**Values of density of states near the Fermi level, change in volume per atom and distance to the site's neighbours in point defects in crystals that contain magnesium**

The following table gives calculated density of states near the Fermi level, change in volume per atom and distance to the site's neighbours for 15 point defects in crystals that contain magnesium. The calculations used PBEsol as implemented in VASP 6.6.1.

\begin{tabular}{lrrrrr}
\hline
crystal & crystal structure & defect & DOS within 0.4 eV of the Fermi level (states/eV per atom) & change in volume (\%) & mean distance to neighbours (Å) \\
\hline
Mg3Sc & Cu3Au type & Pb-doped, cell of 32 atoms & 0.819 & -0.069 & 3.16 \\
Li3Mg3Ag2 & Amm2 & 8.33\% Au & 0.351 & -1.700 & 2.87 \\
Mg & hcp & 2.78\% Ag & 0.388 & -1.580 & 3.09 \\
MgScB4 & Pmmm & Cu-doped, cell of 24 atoms & 0.211 & -1.562 & 2.48 \\
NaMg4Sc & F-43m & Hf-doped, cell of 24 atoms & 0.801 & -1.422 & 3.46 \\
MgSi2B2 & Pnnm & 25\% N & 0.301 & -10.607 & 1.64 \\
BaMg2Tl & Heusler & Sn-doped, cell of 32 atoms & 0.423 & -0.372 & 3.33 \\
BaMgAgGe2 & I-4m2 & Sn-doped, cell of 25 atoms & 0.283 & 1.815 & 2.81 \\
MgCuPI & Pmm2 & 12.5\% Te & 0.424 & 2.154 & 2.67 \\
MgAu2Sn2Pb & R3m & 25\% Ge & 0.391 & -2.355 & 2.74 \\
MgCu2O3 & Pmmn & 16.7\% N & 0.371 & -0.559 & 2.06 \\
CaMg3 & Fm-3m & Cd-doped, cell of 32 atoms & 0.517 & -1.040 & 3.16 \\
Mg3Bi & Cu3Au type & 25\% Cd & 0.414 & -2.581 & 3.11 \\
Li11Mg & P-6m2 & Zn-doped, cell of 48 atoms & 0.439 & -1.998 & 2.97 \\
LaMg2Al3 & P6/mmm & Au-doped, cell of 36 atoms & 0.478 & -1.195 & 2.75 \\
\hline
\end{tabular}

- The density of states near the Fermi level ranges from 0.211 states/eV per atom for Cu-doped MgScB4 to 0.819 states/eV per atom for Pb-doped Mg3Sc.
- In most pairs of crystals, the one whose distance to the site's neighbours is larger also has the higher density of states near the Fermi level.
- One departure from the trend concerns Li3Mg3Ag2 with 8.33% Au and MgCuPI with 12.5% Te. The distance to the site's neighbours is 2.87 Å for Li3Mg3Ag2 with 8.33% Au and 2.67 Å for MgCuPI with 12.5% Te, while the density of states near the Fermi level is 0.351 states/eV per atom and 0.424 states/eV per atom respectively, so the density of states near the Fermi level of Li3Mg3Ag2 with 8.33% Au is lower.
- The 3 crystals that contain scandium have a mean density of states near the Fermi level of 0.610 states/eV per atom. For the others, the mean is 0.398 states/eV per atom.